Below are 8 crystals of three elements. Their formation energy and bulk modulus come from PET-MAD-S 1.6 calculations run in UPET.

| crystal | formation energy (eV/atom) | bulk modulus (GPa) |
|---|---|---|
| ZrCdN2 (P3m1) | -0.95 | 166 |
| Ta4As3P (C2) | -0.72 | 162 |
| HfRuTe (half-Heusler) | -0.68 | 143 |
| PdPtSi2 (Pmc2_1) | -0.61 | 160 |
| Na3Li3Bi2 (P3m1) | -0.53 | 19 |
| Cd5PbTe6 (C2/m) | -0.43 | 47 |
| Li2ZnAl (F-43m) | -0.24 | 43 |
| GeSn3Pb2 (Imm2) | 0.12 | 40 |

Of the crystals in the table, GeSn3Pb2 has the highest formation energy, 0.12 eV/atom, and ZrCdN2 the lowest, -0.95 eV/atom. As a tendency, the crystals with the higher formation energies are those with the lower bulk moduli, with some exceptions. One case against the tendency: Li2ZnAl has a formation energy of -0.24 eV/atom and Na3Li3Bi2 one of -0.53 eV/atom, but the bulk modulus of Li2ZnAl (43 GPa) is higher than that of Na3Li3Bi2 (19 GPa).